This table gives calculated values of Fermi velocity and density of states near the Fermi level for 6 crystals that contain tin. The calculations were done with PBE in VASP. Note for beginners: the structures were not relaxed with the same method. That step was done beforehand with LDA. The mean atomic mass is fixed by the formula alone, so it does not depend on the calculations.

```
crystal	structure	mean Fermi velocity (×10⁵ m/s)	DOS within 0.2 eV of the Fermi level (states/eV per atom)	mean atomic mass (u)
Au3Sn	P-6m2	11.41	0.31	177
AuSn	NiAs type	11.42	0.32	158
AgAu2Sn	P-6m2	8.64	0.44	155
Pd3Sn	P-6m2	3.93	0.71	109
Cu3Sn	P-6m2	7.69	0.40	77
LiMg2Sn	Cm	9.01	0.33	44
```

The Fermi velocity ranges from 3.93 ×10⁵ m/s for Pd3Sn up to 11.42 ×10⁵ m/s for AuSn. In most cases, a crystal whose Fermi velocity is higher has a lower density of states near the Fermi level. Not every pair follows this. The density of states near the Fermi level of AuSn (0.32 states/eV per atom) is higher than that of Au3Sn (0.31 states/eV per atom), even though AuSn has a higher Fermi velocity, 11.42 ×10⁵ m/s against 11.41 ×10⁵ m/s. If we pick out the 3 crystals that contain gold, their average Fermi velocity is 10.49 ×10⁵ m/s. For the others, it is 6.88 ×10⁵ m/s.